Calculated values only: distance to the site's neighbours and substitution energy of 10 point defects in crystals that contain carbon, obtained with UPET at the PET-OMat-S level.

```
crystal  crystal structure                            defect  mean distance to neighbours (Å)  substitution energy (eV)
Sc2C             CdI2 type         B-doped, cell of 27 atoms                           2.3483                     1.310
TaC                 P6_3mc         B-doped, cell of 32 atoms                           2.1619                     1.144
Zr2BC                 R-3m        Nb-doped, cell of 28 atoms                           2.3394                     0.071
CrC              rock salt         V-doped, cell of 32 atoms                           2.0526                    -1.051
Al4C3                 R-3m        Ge-doped, cell of 28 atoms                           2.0113                     1.663
C                        –  N-doped, sheet, cell of 32 atoms                           1.4076                     0.248
Zr2CS             P6_3/mmc        Si-doped, cell of 32 atoms                           2.5177                     2.176
Si2GeC                Pmm2        Li-doped, cell of 32 atoms                           2.3589                    -1.152
HfTaCN                  Cm        Zr-doped, cell of 24 atoms                           2.2992                     0.065
TiC              rock salt        Sc-doped, cell of 32 atoms                           2.2330                     1.247
```

The distance to the site's neighbours and the substitution energy do not follow each other in any clear way here.

Defect energies are for neutral defects, with atoms exchanged with the pure elements.